**Computed lattice parameter a and Fermi velocity for crystals of the Cu3Au type**

Here we look at 8 crystals of the Cu3Au type. For each one, the lattice parameter a and Fermi velocity were computed with BEEF-vdW, using VASP, and the results are collected in the table.

| crystal | a (Å) | mean Fermi velocity (×10⁵ m/s) |
|---|---|---|
| TiIr3 | 3.883 | 4.53 |
| Au3Pt | 4.151 | 6.77 |
| TiCu3 | 3.810 | 2.44 |
| Pd3Pt | 3.978 | 2.42 |
| Ti3Sn | 4.166 | 1.94 |
| TiNi3 | 3.623 | 1.61 |
| TiAl3 | 3.972 | 5.06 |
| CoPt3 | 3.908 | 3.08 |

It is worth checking whether Fermi velocity and lattice parameter a are related. In this table they show no clear connection.